14 films that contain oxygen listed. Their surface energy and mean nearest-neighbour distance were calculated with rigid-ion Morse, run in LAMMPS.

```
crystal,crystal structure,film,surface energy (J/m²),mean nearest-neighbour distance (Å)
Li2O(111),antifluorite,13.4 Å,0.650,1.997
SnO2(001),rutile,4.9 Å,2.682,1.940
MgZnO2(010),Cmmm,11.6 Å,2.920,1.920
TiSnO4(100),I-4m2,7.6 Å,1.675,1.905
GeSnO4(001),P2/c,10.1 Å,2.003,1.862
GeO2(001),I4_1/amd,9.1 Å,1.635,1.856
ScAlO3(11-20),R-3,7.5 Å,2.054,1.852
TiZnO3(10-11),R-3,8.4 Å,1.675,1.851
MgGeO3(001),C2/m,11.9 Å,1.127,1.834
TiO2(001),C2/m,12.5 Å,0.659,1.826
SiGeO4(010),Pmn2_1,17.3 Å,2.146,1.802
SnSiO4(010),P2_12_12,7.4 Å,1.736,1.789
Al2O3(11-20),R-3c,4.8 Å,2.952,1.765
MgSiO3(100),C2/m,10.3 Å,1.227,1.757
```

For surface energy, Al2O3(11-20) is at the top with 2.952 J/m² and Li2O(111) at the bottom with 0.650 J/m². Mean nearest-neighbour distance shows no clear dependence on surface energy in these rows.